# Formation energy, density and lattice parameter a of crystals of space group P2/m that contain copper

In this section we look at 10 crystals of space group P2/m that contain copper, whose formation energy, density and lattice parameter a were calculated with PBEsol in SIESTA 5.4.2 and are given in the table below. Only the mean atomic mass stands apart from the calculated values, because it is determined by the formula.

```
crystal      formation energy (eV/atom)  mean atomic mass (u)  density (g/cm³)   a (Å)
Cr2CuS4                          -0.708                 42.25            4.467  5.5377
Ni2CuPdSn4                       -0.196                 95.27            8.822  5.1261
Nb4Co7Cu                         -0.158                 70.64            9.483  4.6988
CuAu3Sn4                         -0.092                141.16           10.833  5.4379
Ni2CuAgSn4                       -0.049                 95.46            8.601  5.1795
In6CoCu2Au3                      -0.017                122.15           10.044  5.4011
In6Co2CuAu3                       0.015                121.77           10.133  5.4354
CuAu3Bi4                          0.069                186.30           12.777  5.4616
CuAu3Si4                          0.126                 95.85            9.445  5.3253
Cu2AgRh                           0.187                 84.47           10.462  4.5612
```

In the table, CuAu3Bi4 has the highest density and Cr2CuS4 the lowest, with values of 12.777 g/cm³ and 4.467 g/cm³ respectively. In most cases, a crystal with a higher mean atomic mass also has a higher density, though this should be read as a tendency rather than a strict rule. The tendency does not hold for Ni2CuAgSn4 and Nb4Co7Cu. With a higher mean atomic mass (95.46 u against 70.64 u), Ni2CuAgSn4 still has a lower density (8.601 g/cm³ against 9.483 g/cm³). One might expect Ni2CuAgSn4, with its heavier atoms, to be denser than Nb4Co7Cu. It is less dense because its volume per atom is 18.43 Å³, compared with 12.37 Å³ for Nb4Co7Cu, and density is the mean atomic mass divided by this volume. Whether all of these crystals can be made is not something calculations of this kind reveal, and some exist only on paper.